Mean nearest-neighbour distance and maximum zone-centre phonon frequency without LO shift of crystals of two elements

The table lists the mean nearest-neighbour distance and maximum zone-centre phonon frequency without LO shift of 10 crystals of two elements, as calculated with WC in Quantum ESPRESSO.

\begin{tabular}{lrrr}
\hline
crystal & structure & mean nearest-neighbour distance (Å) & max. phonon at Γ, no LO shift (cm⁻¹) \\
\hline
NaN3 & R-3m & 1.52 & 2190 \\
WC & rock salt & 2.18 & 413 \\
ZnO & zinc blende & 1.97 & 386 \\
Al3Rh & Cu3Au type & 2.72 & 364 \\
NaAs3 & R-3m & 2.45 & 338 \\
CoPt & CsCl type & 2.58 & 205 \\
HgO & zinc blende & 2.26 & 176 \\
InPd & CsCl type & 2.82 & 147 \\
ZnIn2 & fluorite & 2.82 & 137 \\
CsBr & rock salt & 3.61 & 70 \\
\hline
\end{tabular}

- Where the maximum zone-centre phonon frequency without LO shift is higher, the mean nearest-neighbour distance is usually smaller.
- An exception is Al3Rh: its maximum zone-centre phonon frequency without LO shift is higher than that of HgO (364 cm⁻¹ against 176 cm⁻¹), yet its mean nearest-neighbour distance is larger (2.72 Å against 2.26 Å).
- Among the crystals listed, the mean nearest-neighbour distance is largest for CsBr at 3.61 Å and smallest for NaN3 at 1.52 Å.